This table reports calculated ionisation energy, electron affinity and minimum direct gap for 7 films that contain cadmium. The calculations used PW91 in SIESTA 5.4.2. The calculations used structures previously relaxed with PBEsol.

```json
[
  {"crystal": "CdGeAs2(110)", "crystal structure": "I-42d", "film": "8.4 Å", "ionisation energy (eV)": 4.926, "electron affinity (eV)": 4.3, "minimum direct gap (eV)": 0.83},
  {"crystal": "CdGeN2(11-20)", "crystal structure": "P3m1", "film": "6.6 Å", "ionisation energy (eV)": 5.066, "electron affinity (eV)": 4.8, "minimum direct gap (eV)": 0.28},
  {"crystal": "Cd4HgTe5(11-20)", "crystal structure": "R3m", "film": "9.2 Å", "ionisation energy (eV)": 5.149, "electron affinity (eV)": 3.7, "minimum direct gap (eV)": 1.46},
  {"crystal": "HgCdSe2(11-20)", "crystal structure": "P3m1", "film": "4.3 Å", "ionisation energy (eV)": 5.602, "electron affinity (eV)": 3.5, "minimum direct gap (eV)": 2.07},
  {"crystal": "Cd5SeS4(11-20)", "crystal structure": "R3m", "film": "6.2 Å", "ionisation energy (eV)": 5.720, "electron affinity (eV)": 3.8, "minimum direct gap (eV)": 1.94},
  {"crystal": "Mg4CdS5(100)", "crystal structure": "I-4m2", "film": "4.0 Å", "ionisation energy (eV)": 6.168, "electron affinity (eV)": 2.9, "minimum direct gap (eV)": 3.23},
  {"crystal": "MgZnCd2S4(11-20)", "crystal structure": "P3m1", "film": "4.0 Å", "ionisation energy (eV)": 6.398, "electron affinity (eV)": 3.3, "minimum direct gap (eV)": 3.08}
]
```

The electron affinity of CdGeN2(11-20), 4.8 eV, is the largest electron affinity in the set. At the other end lies Mg4CdS5(100), with 2.9 eV. Across the table, minimum direct gap and electron affinity tend to run in opposite directions: crystals with a larger minimum direct gap mostly have a smaller electron affinity. The tendency does not hold for Cd5SeS4(11-20) relative to Cd4HgTe5(11-20): with 1.94 eV against 1.46 eV, Cd5SeS4(11-20) has the larger minimum direct gap, but its electron affinity of 3.8 eV is larger than that of Cd4HgTe5(11-20), 3.7 eV.